## A look at elastic constant C12, minimum optical phonon frequency and effective hole mass in crystals of space group Fm-3m

Here 9 crystals of space group Fm-3m are set side by side by their elastic constant C12, minimum optical phonon frequency and effective hole mass. Every value was computed with PBEsol using Quantum ESPRESSO.

| crystal | C12 (GPa) | min. optical phonon at Γ (cm⁻¹) | hole mass (mₑ) |
|---|---|---|---|
| Cs2LiAlH6 | 27.9 | 88 | 0.74 |
| Ba2RuH6 | 25.9 | 99 | 4.80 |
| BaSrZr2O6 | 80.1 | -146 | 1.22 |
| HfTiPb2O6 | 113.0 | -131 | 0.44 |
| Sr6GeO8 | 53.0 | 71 | 1.25 |
| LiRePb2O6 | 89.7 | -148 | 0.45 |
| Ba2NbAlO6 | 124.1 | 136 | 1.17 |
| Ba2ZnWO6 | 119.5 | 113 | 0.83 |
| Li3As | 30.5 | 194 | 0.34 |

At one end of the range stands Ba2NbAlO6, whose elastic constant C12 of 124.1 GPa is the highest here. At the other end is Ba2RuH6, with 25.9 GPa. In this set of crystals, the elastic constant C12 does not appear to depend in any clear way on the effective hole mass. Averaged over the 6 crystals that contain oxygen, the elastic constant C12 comes to 96.6 GPa. The remaining crystals average 28.1 GPa.

Any negative value among the phonon frequencies in the table should be read as an imaginary frequency. Such a frequency signals that the structure cannot remain stable in the form shown. These calculations say nothing about whether each crystal can be made in practice, and a few of them have so far existed only on paper.